For 9 crystals of space group Fmm2, the Poisson's ratio, lattice parameter b and estimated Vickers hardness were calculated with GFN1-xTB using tblite and are given below.

| crystal | Poisson's ratio | b (Å) | estimated Vickers hardness (GPa) |
|---|---|---|---|
| Ge3Sn | 0.3602 | 10.011 | 3.0 |
| Si2GeSn | 0.3607 | 9.817 | 3.3 |
| Si3Sn | 0.3464 | 9.777 | 3.7 |
| Si2Ge3Sn3 | 0.3375 | 8.487 | 3.8 |
| Si9Ge2Sn | 0.3261 | 11.993 | 4.5 |
| Al2Ga5InSb2P6 | 0.2987 | 8.155 | 4.8 |
| Al2Ga2As3P | 0.2877 | 7.998 | 4.8 |
| Ga3InAs2P2 | 0.2953 | 8.124 | 4.8 |
| Al2Ga2AsP3 | 0.2611 | 7.937 | 5.3 |

Crystals with a higher estimated Vickers hardness tend to have a lower Poisson's ratio. Compared with Ge3Sn, Si2GeSn has a higher estimated Vickers hardness, 3.3 GPa against 3.0 GPa, and nevertheless a higher Poisson's ratio, 0.3607 against 0.3602. Crystals that contain tin, 5 in number, average 3.7 GPa in estimated Vickers hardness, while the rest average 4.9 GPa. At the extremes of estimated Vickers hardness lie Al2Ga2AsP3, with 5.3 GPa, and Ge3Sn, with 3.0 GPa.